Using MACE-MPA-0 in MACE 0.3.16, we computed the elastic constant C33, density and shear modulus of 16 crystals that contain nickel. The table summarizes these results. Such calculations leave open whether each of these crystals can be made. Some are so far known only on paper.

\begin{tabular}{lrrrr}
\hline
crystal & structure & C33 (GPa) & density (g/cm³) & shear modulus (GPa) \\
\hline
Al5Ni & R-3c & 111 & 3.635 & 20.4 \\
CoNi4Si10 & R-3m & 266 & 4.768 & 55.8 \\
Fe3Co4Ni2Si3 & P-3m1 & 395 & 7.497 & 49.9 \\
CoNiRuGe6 & P3m1 & 172 & 7.514 & 30.9 \\
CoNiB2 & P4/mmm & 537 & 7.538 & 133.0 \\
Al2Ni7Sn2 & P-6m2 & 249 & 7.779 & 40.8 \\
AlNiRh & P3m1 & 328 & 8.007 & 70.3 \\
Zr2Co3Ni & R-3m & 259 & 8.342 & 57.5 \\
In2CoNi & P4/mmm & 160 & 9.338 & 47.2 \\
FeNi3Pd2 & P4mm & 217 & 9.667 & 75.0 \\
Fe2Ni2Pt & R-3m & 296 & 11.076 & 67.1 \\
CoNiPt2Si2 & R3m & 178 & 11.150 & 53.5 \\
CoNi9Pt2 & P4/mmm & 301 & 11.449 & 97.3 \\
NiCu2Pt & R3m & 278 & 12.230 & 69.7 \\
NiPtRh6 & P-6m2 & 354 & 12.904 & 97.0 \\
FeNi3Ir3Ge & P4mm & 293 & 14.105 & 90.0 \\
\hline
\end{tabular}

We observe a positive trend between the elastic constant C33 and the shear modulus. Exceptions may occur. An exception appears for Fe3Co4Ni2Si3 and FeNi3Pd2. Their elastic constants C33 are 395 GPa and 217 GPa, so the elastic constant C33 of Fe3Co4Ni2Si3 is higher. Their shear moduli are 49.9 GPa and 75.0 GPa, so the shear modulus of Fe3Co4Ni2Si3 is lower.